Listed here are 16 crystals of three elements with their density of states near the Fermi level and formation energy. I obtained every value from revPBE+D3(BJ) calculations run in CP2K 2026.2.

```
crystal   structure  DOS within 0.2 eV of the Fermi level (states/eV per atom)  formation energy (eV/atom)
InPbS2       P4/mmm                                                      0.291                       -0.59
CuAuSb2       P-3m1                                                      0.417                        0.03
BaSbBr         Fmmm                                                      0.602                       -1.35
MgHgS2       P4/mmm                                                      0.211                       -0.89
InPbTe2      P4/mmm                                                      0.401                       -0.31
CaAl2Ge2      P-3m1                                                      0.115                       -0.40
CaSi2Ge2      P-3m1                                                      0.267                       -0.16
MgSnS2       P4/mmm                                                      0.059                       -1.03
AuBiS2         P3m1                                                      0.282                        0.01
GePbAs2         R3m                                                      0.163                        0.20
InPbSe2      P4/mmm                                                      0.318                       -0.47
SiPbAs2         R3m                                                      0.160                        0.21
AgBiSe2      P4/mmm                                                      0.270                       -0.17
CaGe2Sn2      P-3m1                                                      0.272                       -0.26
In2SbP          R3m                                                      0.049                       -0.04
AuBiSe2        P3m1                                                      0.317                        0.11
```

The formation energy and the density of states near the Fermi level do not follow each other in any clear way here.